CP2K 2026.2 calculations with PBE gave the Young's modulus, transverse speed of sound and band gap of the 13 crystals that contain iron in the table.

```
crystal     structure  Young's modulus (GPa)  transverse speed of sound (km/s)  band gap (eV)
TiFe        CsCl type                  251.7                               3.8            0.0
NbAlFe2       Heusler                  315.8                               4.1            0.2
FeAs2            Pnnm                  263.9                               3.9            0.3
TaFeSb   half-Heusler                  223.4                               2.8            0.9
FeSeS        P2_12_12                  241.4                               4.1            0.4
FeSi2          P4/mmm                  303.2                               5.0            0.0
FeCo2Si       Heusler                  250.6                               3.6            0.0
FeCo        CsCl type                  254.3                               3.5            0.0
FeRu2Sn       Heusler                  222.3                               2.9            0.0
VAlFe2        Heusler                  345.4                               4.5            0.0
TiFeTe   half-Heusler                  183.6                               3.1            1.0
FeRu           P4/mmm                  422.0                               4.0            0.0
FeP2             Pnnm                  362.5                               5.5            0.4
```

The highest transverse speed of sound belongs to FeP2, at 5.5 km/s, and the lowest transverse speed of sound to TaFeSb, at 2.8 km/s. On the whole, the Young's modulus is higher for crystals whose transverse speed of sound is higher. The tendency fails for FeSi2 compared with FeRu. Its transverse speed of sound is higher (5.0 km/s against 4.0 km/s), but its Young's modulus is lower (303.2 GPa against 422.0 GPa).